# Table of minimum direct gaps for crystals that contain calcium

Calculated data: minimum direct gaps of 10 crystals that contain calcium. Method: PBE. Program: GPAW. Structures were relaxed with PBEsol before these calculations. Mean atomic mass comes from the formula alone, not from the calculations.

```
crystal            minimum direct gap (eV)  mean atomic mass (u)
CaH2 (Pnma)                            3.7                    14
CaPbO2 (Pmma)                          1.4                    70
SrCaTi2O6 (P4mm)                       2.5                    32
Ca2MgF6 (Immm)                         7.0                    24
CaTaNbO6 (F-43m)                       1.8                    46
SrCaTi2O6 (I-42m)                      2.3                    32
CaMoO4 (I4_1/a)                        3.3                    33
Ca2Si (Pnma)                           0.2                    36
CaCdAsI (Pmm2)                         1.4                    89
CaSO4 (F-43m)                          5.0                    23
```

A larger minimum direct gap mostly goes with a lower mean atomic mass in this table. Compare Ca2MgF6 with CaH2. Ca2MgF6 has the larger minimum direct gap (7.0 eV against 3.7 eV), but its mean atomic mass is higher (24 u against 14 u).